Below are the distance to the site's neighbours, maximum atomic spin moment and substitution energy of 11 tungsten-doped crystals. None of these values is measured: each was calculated with r2SCAN+rVV10, using the unnamed code.

```
crystal   crystal structure                     defect  mean distance to neighbours (Å)  max. spin moment of an atom (μB)  substitution energy (eV)
SiC                  P6_3mc  W-doped, cell of 32 atoms                            2.023                               0.9                     4.752
ZrS2              CdI2 type  W-doped, cell of 27 atoms                            2.463                               1.1                     4.498
PbTe              rock salt  W-doped, cell of 32 atoms                            2.905                               2.6                     4.146
InCuSe2               I-42d  W-doped, cell of 40 atoms                            2.432                               0.7                     3.333
LaVO4                P2_1/c  W-doped, cell of 24 atoms                            1.804                               0.7                     2.583
GeBi2Te4               R-3m  W-doped, cell of 28 atoms                            2.836                               2.1                     2.051
ZnSnP2                I-42d  W-doped, cell of 32 atoms                            2.362                               1.0                     1.825
Co                      fcc  W-doped, cell of 27 atoms                            2.521                               2.0                     1.425
Fe                      bcc  W-doped, cell of 32 atoms                            2.507                               2.8                     0.496
CrIr3            Cu3Au type  W-doped, cell of 32 atoms                            2.699                               2.4                    −0.442
PbSb2O6               P-31m  W-doped, cell of 54 atoms                            1.966                               0.4                    −1.601
```

The largest distance to the site's neighbours here is that of W-doped PbTe, 2.905 Å, and the smallest is found for W-doped LaVO4, 1.804 Å. As the maximum atomic spin moment becomes larger, the distance to the site's neighbours mostly becomes larger too, with some exceptions. W-doped Fe and W-doped GeBi2Te4 go against this tendency. The maximum atomic spin moment is larger for W-doped Fe (2.8 μB) than for W-doped GeBi2Te4 (2.1 μB), whereas the distance to the site's neighbours of W-doped Fe, 2.507 Å, is smaller than that of W-doped GeBi2Te4, 2.836 Å. Each defect is neutral, and its energy is calculated with the pure elements as the source or sink of atoms.